## Crystals of space group Pmmn that contain nitrogen: band gaps

Here we list band gaps for 6 crystals of space group Pmmn that contain nitrogen. The calculations used PBE and were run in FLEUR. The column for mean atomic mass is taken from the formula. No calculation was needed for it.

\begin{tabular}{lrr}
\hline
crystal & mean atomic mass (u) & band gap (eV) \\
\hline
Hf2CN & 95.7 & 0.00 \\
TaNbN2 & 75.5 & 0.00 \\
HfVN2 & 64.4 & 0.00 \\
ScInN2 & 46.9 & 1.66 \\
ScGaN2 & 35.7 & 1.51 \\
ScAlN2 & 25.0 & 0.90 \\
\hline
\end{tabular}

Crystals with a higher mean atomic mass mostly have a smaller band gap. There are exceptions. The trend does not hold for ScInN2 and ScAlN2. Mean atomic mass: 46.9 u for ScInN2, 25.0 u for ScAlN2. Band gap: 1.66 eV for ScInN2, 0.90 eV for ScAlN2. So ScInN2 has the higher mean atomic mass, but its band gap is larger.

Series with one element going down a group: ScAlN2 0.90 eV, ScGaN2 1.51 eV, ScInN2 1.66 eV. Each step gives a higher value of band gap. Mean band gap: 1.36 eV for the 3 crystals that contain scandium, 0.00 eV for the others.